## Calculated volume per atom, net spin moment per atom and formation energy of crystals that contain titanium

This memo covers 7 crystals that contain titanium. Their volume per atom, net spin moment per atom and formation energy were calculated with VASP 6.6.1 using PBE, and the results are tabulated below. Unlike the other columns, the mean atomic mass is fixed by the formula and not calculated.

```
crystal     structure  mean atomic mass (u)  volume per atom (Å³)  net moment per atom (μB)  formation energy (eV/atom)
TiV2Sn         I4/mcm                 67.12                  16.6                       0.0                        0.09
TiNbFe4          P3m1                 60.69                  12.9                       0.0                       -0.21
Ti2FeRh5B2     P4/mbm                 68.77                  12.7                       0.4                       -0.57
TiAlCo4         F-43m                 51.76                  12.1                       0.5                       -0.30
TiTaNb2O8          Pm                 45.22                  11.7                       0.1                       -2.70
Ti2CrCN2        P-3m1                 31.29                   9.5                       0.4                       -1.04
Ti2MnB6          R-3m                 23.95                   8.3                       0.3                       -0.74
```

There is a general tendency for the volume per atom to be larger where the formation energy is higher. Compare Ti2MnB6 with TiTaNb2O8: formation energy -0.74 eV/atom against -2.70 eV/atom, volume per atom 8.3 Å³ against 11.7 Å³. Here the higher formation energy comes with a smaller volume per atom, contrary to the tendency. The highest formation energy belongs to TiV2Sn (0.09 eV/atom) and the lowest to TiTaNb2O8 (-2.70 eV/atom).

As a rule, PBE places volumes slightly above measured ones, and densities slightly below.